Calculated elastic constant C11, elastic constant C44 and shear modulus for crystals that contain tantalum

I ran PBEsol calculations in the unnamed code for 17 crystals that contain tantalum. The table gives their elastic constant C11, elastic constant C44 and shear modulus.

```
crystal    structure  C11 (GPa)  C44 (GPa)  shear modulus (GPa)
TaSiC2        P6_3mc     392.40         55                 96.7
Sr2HfTaO6     P4/mmm     291.64         59                 85.8
ZrTaNbRu3       P4mm     362.95         66                 71.3
Ta3WMo2       P4/mmm     399.90         67                 82.3
TaAl2Ru        I-4m2     247.45         73                 64.2
TaNbSi          P3m1     218.43         83                 39.2
BaNaTa2O6     P4/mmm     341.30         83                109.6
TaW7           P-4m2     603.03         91                131.7
Ta2NbVC2        P3m1     469.58         95                122.7
Ta3W5          Im-3m     445.79        101                110.0
TaW2Mo         F-43m     490.89        113                127.9
TaRhWMo        F-43m     341.11        116                 82.8
TaPt4           I4/m     410.80        138                106.1
Ta3Al4C6        R-3m     438.17        147                148.0
TaNbCN         P-6m2     575.33        149                190.6
Hf3TaC4        Pm-3m     603.14        192                212.1
TaNb4CN4        P3m1     577.71        199                207.3
```

Crystals with a higher shear modulus mostly have a higher elastic constant C11 as well. It is a tendency, not a strict rule. Against this, Sr2HfTaO6 has a higher shear modulus than ZrTaNbRu3 (85.8 GPa against 71.3 GPa). Its elastic constant C11, 291.64 GPa, is lower than that of ZrTaNbRu3, 362.95 GPa. Averaged over the 6 crystals that contain carbon, the shear modulus is 162.9 GPa. For the rest it is 91.9 GPa. Hf3TaC4 has the highest shear modulus in the table, at 212.1 GPa. TaNbSi has the lowest, at 39.2 GPa.